# Calculated maximum gap near the Fermi level, change in volume per atom and substitution energy of point defects in crystals that contain copper

Table below has 8 point defects in crystals that contain copper. Columns: maximum gap near the Fermi level, change in volume per atom and substitution energy. All values calculated with PBE in VASP.

| crystal | crystal structure | defect | max. gap near the Fermi level (eV) | change in volume (%) | substitution energy (eV) |
|---|---|---|---|---|---|
| Cu3Ag3N2 | P-4m2 | Mg-doped, cell of 32 atoms | 0.413 | 0.09 | -1.1 |
| Na3CuO2 | R-3c | Zn-doped, cell of 24 atoms | 1.057 | 3.75 | 0.8 |
| SrCu2O2 | I4_1/amd | Ba-doped, cell of 30 atoms | 1.811 | 1.94 | 0.1 |
| AlInCu2S4 | I-4 | Pb-doped, cell of 32 atoms | 0.609 | 5.53 | 1.9 |
| Cu3AgO2 | R-3m | Hg-doped, cell of 24 atoms | 0.453 | 3.18 | 0.2 |
| AlCuS2 | I-42d | Si-doped, cell of 32 atoms | 1.040 | 0.45 | 2.9 |
| Cu2O | Cmme | N-doped, +2.4% biaxial strain in the (110) plane, cell of 24 atoms | 0.380 | -0.68 | 2.5 |
| Cu2ZnSnS4 | I-4 | In-doped, cell of 32 atoms | 0.274 | -0.08 | -0.3 |

Change in volume per atom and maximum gap near the Fermi level tend to rise together here. There are exceptions. Pb-doped AlInCu2S4 is an exception with respect to Ba-doped SrCu2O2. Its change in volume per atom is larger (5.53 % against 1.94 %), but its maximum gap near the Fermi level is smaller (0.609 eV against 1.811 eV). Largest value of change in volume per atom is for Pb-doped AlInCu2S4 (5.53 %). Smallest is for N-doped Cu2O (-0.68 %).

The defect energies use the pure elements as the source and sink of atoms. All defects are neutral.